The mean nearest-neighbour distance and density given below for 9 crystals of space group R32 that contain tin were obtained from PBEsol calculations performed with VASP. We note that the mean atomic mass follows from the composition and was not computed.

| crystal | mean nearest-neighbour distance (Å) | mean atomic mass (u) | density (g/cm³) |
|---|---|---|---|
| CaCo2SnO6 | 1.94 | 37.26 | 6.3 |
| SnSiO3 | 1.92 | 38.96 | 5.8 |
| Si5Sn | 2.61 | 43.19 | 4.1 |
| Cu5Sn | 2.59 | 72.74 | 9.3 |
| SnPbO3 | 2.16 | 74.78 | 8.4 |
| Ag5Sn | 2.90 | 109.68 | 10.4 |
| In5Sn | 3.27 | 115.47 | 7.4 |
| Ta3Nb3Sn2 | 2.71 | 132.37 | 12.1 |
| Au5Sn | 2.89 | 183.93 | 17.1 |

Across the table, the mean nearest-neighbour distance is largest for In5Sn (3.27 Å) and smallest for SnSiO3 (1.92 Å). In most cases, a crystal whose mean nearest-neighbour distance is larger also has a mean atomic mass that is higher. A comparison of Si5Sn and SnPbO3 runs against this tendency. Si5Sn has the larger mean nearest-neighbour distance of the two (2.61 Å against 2.16 Å), while its mean atomic mass (43.19 u) is lower than that of SnPbO3 (74.78 u). The values Cu5Sn 2.59 Å, Ag5Sn 2.90 Å, Au5Sn 2.89 Å show that the mean nearest-neighbour distance changes non-monotonically as the varying element descends its group. A similar mean nearest-neighbour distance does not imply a similar mean atomic mass: Ag5Sn and Au5Sn have a mean nearest-neighbour distance of 2.90 Å and 2.89 Å respectively, whereas their mean atomic masses are 109.68 u and 183.93 u.